# Density and lattice parameter a of crystals of space group Pn-3m that contain arsenic

UPET calculations with PET-OMat-S gave the density and lattice parameter a of the 6 crystals of space group Pn-3m that contain arsenic in the table. The mean atomic mass is not a calculated result but follows from the formula.

```
crystal  density (g/cm³)  a (Å)  mean atomic mass (u)
Sn3As2              5.32   6.81                 101.2
Hg3As2              8.80   6.57                 150.3
Cd3As2              5.95   6.48                  97.4
Mg3As2              3.07   6.22                  44.6
Zn3As2              5.41   5.97                  69.2
Cu3As2              6.40   5.61                  68.1
```

Sn3As2 has the largest lattice parameter a in the table (6.81 Å), and Cu3As2 has the smallest lattice parameter a (5.61 Å). In this table, a larger lattice parameter a usually comes with a higher mean atomic mass.

Not every pair fits. Although the lattice parameter a of Sn3As2 is larger than that of Hg3As2 (6.81 Å, 6.57 Å), its mean atomic mass, 101.2 u, is lower than the 150.3 u of Hg3As2. In the series Zn3As2 5.97 Å, Cd3As2 6.48 Å, Hg3As2 6.57 Å, where one element moves down its group, the lattice parameter a rises at each step.